# Crystals of space group Pmma: maximum instantaneous d-shell moment and maximum lasting d-shell moment

We calculated the maximum instantaneous d-shell moment and maximum lasting d-shell moment of 13 crystals of space group Pmma with PBEsol+DMFT, using w2dynamics. The results are shown in the table below. Before these calculations, the crystal structures had been relaxed with PBEsol. DMFT describes the paramagnet at 600 K. We should keep in mind that the mean atomic mass is not a calculated result. It is simply read off from the formula.

```
crystal   mean atomic mass (u)  max. instantaneous moment of a d shell (μB)  max. lasting moment of a d shell (μB)
IrMo                       144                                         1.76                                  0.102
RuW                        142                                         1.52                                  0.058
CoW                        121                                         1.46                                  0.168
TiIr                       120                                         1.57                                  0.127
Ni2PtRu3                   103                                         1.60                                  0.260
RuMo                        99                                         1.78                                  0.125
CoPd                        83                                         1.90                                  1.663
Fe3Ni2Pt                    80                                         2.66                                  2.359
Mn3Ni2Pt                    80                                         3.86                                  3.728
ZrTaV4                      79                                         1.91                                  0.305
TiPd                        77                                         1.68                                  0.313
TiCu                        56                                         1.70                                  0.303
MnFe3                       56                                         2.47                                  1.628
```

- Among these crystals, the maximum lasting d-shell moment is largest for Mn3Ni2Pt, where it reaches 3.728 μB. It is smallest for RuW, at 0.058 μB.
- The maximum lasting d-shell moment and the maximum instantaneous d-shell moment tend to go together here. In most cases, a crystal whose maximum lasting d-shell moment is larger also has a maximum instantaneous d-shell moment that is larger, although there can be exceptions.
- We can see an exception when we compare CoW with IrMo. CoW has the larger maximum lasting d-shell moment (0.168 μB against 0.102 μB), and yet its maximum instantaneous d-shell moment of 1.46 μB is smaller than the 1.76 μB of IrMo.
- We find another exception in Ni2PtRu3 and RuMo. Although the maximum lasting d-shell moment is larger for Ni2PtRu3 (0.260 μB) than for RuMo (0.125 μB), the maximum instantaneous d-shell moment of Ni2PtRu3, 1.60 μB, is smaller than that of RuMo, which is 1.78 μB.
- We can split the table into two groups. The 3 crystals that contain nickel have an average maximum lasting d-shell moment of 2.116 μB, and the other crystals average 0.479 μB.